We calculated the distance to the site's neighbours and change in volume per atom of 7 point defects in crystals that contain phosphorus with PET-MAD-S 1.6, using UPET 0.3.1. The results are collected in the table.

| crystal | crystal structure | defect | mean distance to neighbours (Å) | change in volume (%) |
|---|---|---|---|---|
| Ga4In2As3P3 | P1 | Zn-doped, cell of 36 atoms | 2.4245 | -1.5 |
| Ga5AsP4 | R3m | Ge-doped, cell of 30 atoms | 2.3660 | 0.2 |
| In2Pd3PCl | R3m | S-doped, cell of 28 atoms | 2.3043 | 0.4 |
| Al3Sb2P | Imm2 | As-doped, cell of 30 atoms | 2.4930 | 0.8 |
| AlInAsP | Pmm2 | 12.5% Pb | 2.6622 | 0.9 |
| MoP | WC type | 25% Se, −0.8% biaxial strain in the (0001) plane | 2.5003 | 1.6 |
| Ga5As4P | R3m | 25% Bi | 2.6633 | 7.5 |

The largest distance to the site's neighbours in the table was found for Ga5As4P with 25% Bi, at 2.6633 Å. The smallest distance to the site's neighbours was that of S-doped In2Pd3PCl, at 2.3043 Å. Crystals with a larger distance to the site's neighbours mostly had a larger change in volume per atom as well, though not in every case. The trend did not hold for Zn-doped Ga4In2As3P3 and S-doped In2Pd3PCl: Zn-doped Ga4In2As3P3 had the larger distance to the site's neighbours (2.4245 Å, against 2.3043 Å for S-doped In2Pd3PCl), but its change in volume per atom, -1.5 %, was smaller than that of S-doped In2Pd3PCl, 0.4 %. AlInAsP with 12.5% Pb and Ga5As4P with 25% Bi were close in distance to the site's neighbours, at 2.6622 Å and 2.6633 Å, yet far apart in change in volume per atom, at 0.9 % and 7.5 %.